This table covers 6 point defects in crystals that contain silicon. Their maximum gap near the Fermi level and maximum atomic spin moment were calculated with PBEsol+D3(BJ) using GPAW. All structures were first relaxed with PBE.

```
crystal    crystal structure                                      defect  max. gap near the Fermi level (eV)  max. spin moment of an atom (μB)
Si4SN4O                   Cm  Si vacancy (4-fold site), cell of 29 atoms                                3.72                               0.3
SiO2                P4_2/mnm            F interstitial, cell of 25 atoms                                3.44                               0.4
Si2GeSnO8               Cmmm                Si vacancy, cell of 23 atoms                                2.27                               0.4
Si3Ge3N8                  Pm  Si vacancy (site 2 of 3), cell of 27 atoms                                2.11                               0.3
NaGaSi2O6               C2/c                                      25% Sb                                1.88                               0.2
Si3N4                 P6_3/m                   S-doped, cell of 28 atoms                                1.77                               0.1
```

The maximum gap near the Fermi level and the maximum atomic spin moment mostly rise together in this table. Against the trend, the Si vacancy in Si4SN4O combines a larger maximum gap near the Fermi level than the Si vacancy in Si2GeSnO8 (3.72 eV versus 2.27 eV) with a smaller maximum atomic spin moment (0.3 μB versus 0.4 μB). The 3 crystals that contain nitrogen have a mean maximum atomic spin moment of 0.2 μB. The others average 0.3 μB.